### Table of effective electron mass and minimum direct gap for crystals of space group P3m1

The table below holds the effective electron mass and minimum direct gap for 18 crystals of space group P3m1. All values are computed with r2SCAN in VASP 6.6.1. All structures come from an earlier relaxation with PBEsol, and I used them as they were.

```
crystal       electron mass (mₑ)  minimum direct gap (eV)
LaLu3O6                    1.693                      4.5
LaScS3                     1.561                      2.3
LaScSe3                    1.414                      1.8
LaLuO3                     1.091                      4.9
LaScO3                     1.012                      4.2
LaY3O6                     0.971                      4.8
ScAlO3                     0.466                      4.3
Si5PbC6                    0.417                      1.2
La2AsN                     0.372                      1.5
Sr2SbCl                    0.343                      1.6
Si4SnC5                    0.330                      2.8
Al6As5P                    0.324                      2.5
Pb2SeS                     0.307                      1.4
MgZn4O5                    0.257                      1.4
YAlGa2N4                   0.240                      2.5
Mg2Cd4Te3Se3               0.147                      1.0
YAuTe2                     0.057                      0.4
In2TlP3                    0.027                      0.3
```

Of all the crystals here, LaLu3O6 has the largest effective electron mass (1.693 mₑ) and In2TlP3 the smallest effective electron mass (0.027 mₑ). Most crystals with a larger minimum direct gap also come out with a larger effective electron mass.

This does not hold for YAlGa2N4 and Si5PbC6: YAlGa2N4 has the larger minimum direct gap of the two, 2.5 eV against 1.2 eV, and still the smaller effective electron mass, 0.240 mₑ against 0.417 mₑ. I see the same kind of exception for ScAlO3 and LaScS3. With 4.3 eV, ScAlO3 has a larger minimum direct gap than LaScS3 with 2.3 eV, but its effective electron mass of 0.466 mₑ is smaller than the 1.561 mₑ of LaScS3.